Data set: maximum atomic spin moment, distance to the site's neighbours, substitution energy and change in volume per atom of iron-doped crystals

For each of 13 iron-doped crystals, the file records the maximum atomic spin moment, distance to the site's neighbours, substitution energy and change in volume per atom as calculated with PBEsol using VASP 6.6.1.

\begin{tabular}{lrrrrrr}
\hline
crystal & crystal structure & defect & max. spin moment of an atom (μB) & mean distance to neighbours (Å) & substitution energy (eV) & change in volume (\%) \\
\hline
NaMnCl3 & R-3 & Fe-doped, cell of 30 atoms & 4.4 & 2.4577 & 1.27 & -0.7 \\
InN & wurtzite & Fe-doped, cell of 36 atoms & 3.6 & 1.9756 & 1.12 & -1.6 \\
CoH4Cl2O2 & C2/m & Fe-doped, cell of 36 atoms & 3.6 & 2.0116 & -0.45 & 0.2 \\
Cr2CuSe4 & spinel & Fe-doped, cell of 28 atoms & 2.8 & 2.3344 & 0.80 & 0.7 \\
TiCrN2 & P4/mmm & Fe-doped, cell of 32 atoms & 2.7 & 2.1120 & 0.89 & 0.1 \\
Co5Pd & R32 & Fe-doped, cell of 24 atoms & 2.6 & 2.5164 & 0.04 & 0.4 \\
W & bcc & Fe-doped, cell of 32 atoms & 2.2 & 2.7095 & 0.78 & -0.7 \\
Cs2PtH6 & Fm-3m & Fe-doped, cell of 36 atoms & 2.1 & 1.5915 & 3.50 & -0.7 \\
TlNi2S2 & I4/mmm & Fe-doped, cell of 25 atoms & 1.9 & 2.1899 & -0.25 & 0.2 \\
ScNi2 & cubic Laves & Fe-doped, cell of 24 atoms & 1.8 & 2.3865 & 0.61 & 0.3 \\
Sr3CrN3 & P6\_3/m & Fe-doped, cell of 28 atoms & 1.5 & 1.7377 & 1.15 & -0.8 \\
TiMoN2 & P6\_3/mmc & Fe-doped, cell of 32 atoms & 1.5 & 2.1314 & 2.54 & -1.1 \\
Pt2Si & Fmmm & Fe-doped, +1.2\% biaxial strain in the (110) plane, cell of 24 atoms & 0.6 & 2.6636 & 1.25 & -0.4 \\
\hline
\end{tabular}

As a rule, though not without exception, a larger change in volume per atom is accompanied by a lower substitution energy in this set. One counter-example is Fe-doped Cs2PtH6, whose change in volume per atom of -0.7 % is larger than the -1.6 % of Fe-doped InN. Even so, its substitution energy is higher, at 3.50 eV compared with 1.12 eV. The 4 crystals that contain nitrogen have a mean change in volume per atom of -0.9 %. For the remaining entries the mean is -0.1 %. Of the crystals listed, Fe-doped InN has the smallest change in volume per atom (-1.6 %) and Fe-doped Cr2CuSe4 the largest (0.7 %). Every defect in this data set is neutral, and the energies assume that atoms are exchanged with the pure elements.